Here are 10 crystals that contain gallium, with their density, formation energy and minimum optical phonon frequency as calculated with r2SCAN using VASP 6.6.1.

```
crystal,structure,density (g/cm³),formation energy (eV/atom),min. optical phonon at Γ (cm⁻¹)
SrTiGaIr,F-43m,9.137,-0.18,116.17
GaIn3N4,Pm,6.725,-0.23,86.22
LaGa3,Cu3Au type,6.567,-0.48,-82.92
GaBSbAs,R3m,5.609,-0.02,76.48
Ga4PN3,P-43m,5.448,-0.42,166.11
Ga3AsPN,Imm2,5.156,-0.31,84.05
ScAl2GaN4,P2/m,4.986,-1.29,157.38
GaBO3,R-3c,4.957,-2.37,232.30
SrGaSiH,P3m1,4.128,-0.51,127.44
GaH2F,P4/mmm,3.361,-0.77,134.24
```

Where the formation energy is higher, the minimum optical phonon frequency is mostly lower. SrTiGaIr and LaGa3 go against this tendency. SrTiGaIr has the higher formation energy (-0.18 eV/atom against -0.48 eV/atom), yet its minimum optical phonon frequency is higher than that of LaGa3: 116.17 cm⁻¹ compared with -82.92 cm⁻¹. Looking at minimum optical phonon frequency alone, GaBO3 leads with 232.30 cm⁻¹, and LaGa3 trails with -82.92 cm⁻¹. Reading the table requires one convention: a negative phonon frequency represents an imaginary frequency. Such a frequency means this form of the structure is not stable.